### Films that contain tin: band gap, electron affinity and surface energy

We calculated the band gap, electron affinity and surface energy of 6 films that contain tin with PBEsol, using GPAW, and the results are listed below.

\begin{tabular}{lrrrrr}
\hline
crystal & crystal structure & film & band gap (eV) & electron affinity (eV) & surface energy (J/m²) \\
\hline
Mg2SnS3(010) & Immm & 8.2 Å & 1.04 & 3.4 & 0.32 \\
Sn2PbO3(010) & P2\_1/m & 7.9 Å & 0.94 & 3.5 & 0.46 \\
Cd2SiSnP4(100) & I-4 & 14.4 Å & 0.93 & 4.1 & 0.83 \\
HfSnS3(010) & Pnma & 7.4 Å & 1.52 & 4.4 & 0.59 \\
SnSiO4(100) & I-4 & 7.9 Å & 3.04 & 5.4 & 0.38 \\
SrMoSnO6(11-20) & P312 & 10.7 Å & 1.56 & 5.4 & 0.83 \\
\hline
\end{tabular}

On the whole, a larger band gap goes with a larger electron affinity in this table. Expect some exceptions. Not every pair follows this. For Mg2SnS3(010) the band gap is 1.04 eV and the electron affinity is 3.4 eV. For Cd2SiSnP4(100) they are 0.93 eV and 4.1 eV. So the larger band gap here comes with the smaller electron affinity. The 3 crystals that contain oxygen have a mean electron affinity of 4.8 eV. For the others the mean is 4.0 eV.